The effective electron mass, Debye temperature, longitudinal speed of sound and effective hole mass of 8 crystals of four elements are given in the table below. None of these values is measured: each was calculated with optPBE-vdW in VASP.

```
crystal     structure  electron mass (mₑ)  elastic Debye temperature (K)  longitudinal speed of sound (km/s)  hole mass (mₑ)
NaZn2AlTe4      I-42m                0.12                          171.4                                3.36             0.3
Zn2AlAuTe4      I-42m                0.05                          193.2                                3.46             0.1
Zn2AlAgTe4      I-42m                0.08                          198.3                                3.56             0.2
Zn3Be2Se4S      I-4m2                0.16                          331.8                                4.93             0.4
ZnAlPSe           R3m                0.14                          367.8                                5.56             0.3
Mg2GeSnO6          R3                0.31                          606.1                                7.17             2.0
Zn2GaPN4          I-4                0.28                          640.7                                7.55             1.0
SiBPN4             R3                1.63                          858.6                               11.32             1.2
```

SiBPN4 comes out with the highest longitudinal speed of sound in the table, 11.32 km/s, whilst NaZn2AlTe4 has the lowest longitudinal speed of sound, 3.36 km/s. If the table is arranged by longitudinal speed of sound, it is also arranged by Debye temperature, since the two orders match completely.